# Results for crystals of space group C2/m, bulk modulus, maximum zone-centre phonon frequency without LO shift and Young's modulus

What follows is a table of bulk modulus, maximum zone-centre phonon frequency without LO shift and Young's modulus for 14 crystals of space group C2/m, computed with PBEsol in VASP. Mean atomic mass in the table comes from the formula, not from the calculations.

\begin{tabular}{lrrrr}
\hline
crystal & bulk modulus (GPa) & max. phonon at Γ, no LO shift (cm⁻¹) & mean atomic mass (u) & Young's modulus (GPa) \\
\hline
ScAlN2 & 183.90 & 711.5 & 25 & 214.6 \\
KHgSe & 26.00 & 150.4 & 106 & 24.6 \\
Sc2AlInN4 & 208.69 & 649.4 & 36 & 320.8 \\
Tl2BiSbS4 & 48.20 & 238.6 & 108 & 64.6 \\
Zn3CdF8 & 98.21 & 494.4 & 38 & 83.5 \\
ZnSiO3 & 180.17 & 907.5 & 28 & 171.5 \\
KHgS & 30.45 & 217.9 & 91 & 28.4 \\
Na5Br2Cl3 & 24.58 & 187.7 & 38 & 35.4 \\
Li2CdSiO4 & 106.06 & 680.2 & 27 & 102.4 \\
KHgTe & 20.82 & 133.3 & 122 & 18.4 \\
NbAs2 & 139.26 & 296.4 & 81 & 238.8 \\
LiAsSe2 & 30.44 & 262.9 & 60 & 47.1 \\
K2LaLuTe4 & 28.89 & 148.4 & 113 & 43.1 \\
AlInO3 & 156.43 & 780.4 & 38 & 174.2 \\
\hline
\end{tabular}

In general, a higher bulk modulus comes with a higher maximum zone-centre phonon frequency without LO shift in this table. Not every crystal follows the trend. For Sc2AlInN4 the bulk modulus is 208.69 GPa, higher than the 156.43 GPa of AlInO3, and still its maximum zone-centre phonon frequency without LO shift (649.4 cm⁻¹) is lower than that of AlInO3 (780.4 cm⁻¹). K2LaLuTe4 and Na5Br2Cl3 break the pattern as well. The bulk modulus of K2LaLuTe4 is higher, at 28.89 GPa compared with 24.58 GPa, but its maximum zone-centre phonon frequency without LO shift (148.4 cm⁻¹) is lower than that of Na5Br2Cl3 (187.7 cm⁻¹).